### Table of Young's modulus, longitudinal speed of sound and Debye temperature for crystals that contain tin

This table holds 11 crystals that contain tin. Its columns give the Young's modulus, longitudinal speed of sound and Debye temperature. All values came from PBEsol calculations in the unnamed code.

```
crystal       structure  Young's modulus (GPa)  longitudinal speed of sound (km/s)  elastic Debye temperature (K)
NiAuSn           I4/mmm                   80.7                               3.712                          201.6
Sn2As2O7          Fd-3m                  197.9                               6.614                          506.0
SnPb3Te4           Cmmm                   70.2                               3.241                          194.9
SiSn               C2/m                   94.5                               4.961                          318.6
CdSnSe2             R3m                   36.3                               3.227                          168.5
Sr4TiSnO8          C2/m                  169.4                               6.301                          479.2
GeSn2C           P6_3mc                   82.8                               4.316                          270.7
Ir3Sn2S2           R-3m                  170.5                               4.363                          302.2
Mg2GeSnAsP3          P1                   69.9                               5.242                          317.4
Ru4Si3Sn             R3                  250.6                               6.111                          451.3
Mg2Zn2SiSnO8       Imm2                  165.3                               6.968                          530.4
```

Mg2Zn2SiSnO8 had the highest longitudinal speed of sound in the table, 6.968 km/s. CdSnSe2 had the lowest, 3.227 km/s. A higher longitudinal speed of sound generally went with a higher Debye temperature. This was a tendency, not a strict rule.

The tendency failed for Mg2GeSnAsP3 and SiSn. Mg2GeSnAsP3 had a higher longitudinal speed of sound (5.242 km/s against 4.961 km/s). But its Debye temperature of 317.4 K was lower than the 318.6 K of SiSn. The 3 crystals that contain oxygen had a mean longitudinal speed of sound of 6.628 km/s. The others averaged 4.397 km/s.

Whether each crystal can be made was not settled by these calculations. Some are paper crystals only.